**Computed density of states near the Fermi level and mean nearest-neighbour distance across crystals that contain tellurium**

The table covers 9 crystals that contain tellurium. Each row gives density of states near the Fermi level and mean nearest-neighbour distance as calculated with PBE+D3(BJ), using CP2K 2026.2.

```
crystal      structure  DOS within 0.2 eV of the Fermi level (states/eV per atom)  mean nearest-neighbour distance (Å)
Bi2TeO2         I4/mmm                                                      0.040                               2.5765
GaAsTeSe2          R3m                                                      0.146                               2.6937
LaTe3             Cmcm                                                      0.280                               3.1848
InTe         NiAs type                                                      0.333                               3.1143
GaTe         rock salt                                                      0.392                               2.9237
CuTe         rock salt                                                      0.504                               2.7270
LuTe         rock salt                                                      0.538                               2.9885
Sb2Te3            Immm                                                      0.631                               3.0953
AgTe       zinc blende                                                      0.844                               2.7170
```

Here the mean nearest-neighbour distance and the density of states near the Fermi level seem unrelated, at least in any way the table makes clear. Of all the crystals here, AgTe comes out with the highest density of states near the Fermi level (0.844 states/eV per atom), while Bi2TeO2 has the lowest (0.040 states/eV per atom).